## Young's modulus and volume per atom in a set of crystals of space group Amm2 that contain arsenic

For 9 crystals of space group Amm2 that contain arsenic, the Young's modulus and volume per atom were calculated with PET-OMat-S, using UPET, and the results are collected in the following table.

```json
[
  {"crystal": "In4SbAs2P", "Young's modulus (GPa)": 60, "volume per atom (Å³)": 30.5},
  {"crystal": "K4Li2AsP", "Young's modulus (GPa)": 25, "volume per atom (Å³)": 30.1},
  {"crystal": "Ga3InSbAs3", "Young's modulus (GPa)": 71, "volume per atom (Å³)": 26.9},
  {"crystal": "Al4SbAs3", "Young's modulus (GPa)": 89, "volume per atom (Å³)": 25.2},
  {"crystal": "Ga4SbAs2P", "Young's modulus (GPa)": 89, "volume per atom (Å³)": 24.6},
  {"crystal": "Al4SbAs2P", "Young's modulus (GPa)": 89, "volume per atom (Å³)": 24.4},
  {"crystal": "Al4AsP3", "Young's modulus (GPa)": 113, "volume per atom (Å³)": 21.5},
  {"crystal": "TaNb5As6", "Young's modulus (GPa)": 236, "volume per atom (Å³)": 17.8},
  {"crystal": "Fe2SbAs", "Young's modulus (GPa)": 134, "volume per atom (Å³)": 15.8}
]
```

In4SbAs2P shows the largest volume per atom in the table (30.5 Å³), while the smallest belongs to Fe2SbAs (15.8 Å³). In general, a larger volume per atom goes together with a lower Young's modulus. Not every pair follows this pattern. For In4SbAs2P the volume per atom is 30.5 Å³ and for K4Li2AsP it is 30.1 Å³, so In4SbAs2P has the larger volume per atom, yet the Young's modulus of In4SbAs2P, 60 GPa, is higher than the 25 GPa of K4Li2AsP. Averaged over the 5 crystals that contain phosphorus, the volume per atom is 26.2 Å³. For the remaining crystals the mean is 21.4 Å³. The volume per atom increases at every step of the series Al4SbAs2P 24.4 Å³, Ga4SbAs2P 24.6 Å³, In4SbAs2P 30.5 Å³, in which one element is replaced by the next one down its group.